The table below gives the work function and density of states near the Fermi level of 9 films that contain silicon, calculated with revPBE in SIESTA. Before these calculations, all structures were relaxed with PBEsol.

```
crystal          crystal structure                     film  work function (eV)  DOS within 0.2 eV of the Fermi level (states/eV per atom)
WMoSi4(100)                   C2/m                   15.6 Å                 4.4                                                       0.28
NiSi2(111)                       –  12 Å, Si at the surface                 4.4                                                       0.30
PtIrSiGe(010)               P2_1/m                    5.4 Å                 4.4                                                       0.48
CoNiSiGe(100)                 P2_1                   13.5 Å                 4.3                                                       0.53
Rh3Si2(0001)                 P-3m1                   10.1 Å                 4.2                                                       0.54
Hf2TiNbSi4(100)                  –   7 Å, Nb at the surface                 3.6                                                       0.65
NbIrSi(001)                   Pnma                    7.3 Å                 4.1                                                       0.75
ZrTiCoSi2(100)               I-4m2                    3.8 Å                 3.2                                                       0.94
TiSiGe(001)                   C2/c                    6.5 Å                 3.6                                                       0.94
```

Taking only the 3 crystals that contain titanium, the density of states near the Fermi level averages 0.84 states/eV per atom. The remaining crystals average 0.48 states/eV per atom. In most cases, a crystal whose density of states near the Fermi level is higher has a smaller work function. Compare NbIrSi(001) with Hf2TiNbSi4(100): the density of states near the Fermi level is 0.75 states/eV per atom for NbIrSi(001) and 0.65 states/eV per atom for Hf2TiNbSi4(100), so NbIrSi(001) has the higher density of states near the Fermi level. Its work function, however, is larger, 4.1 eV against 3.6 eV.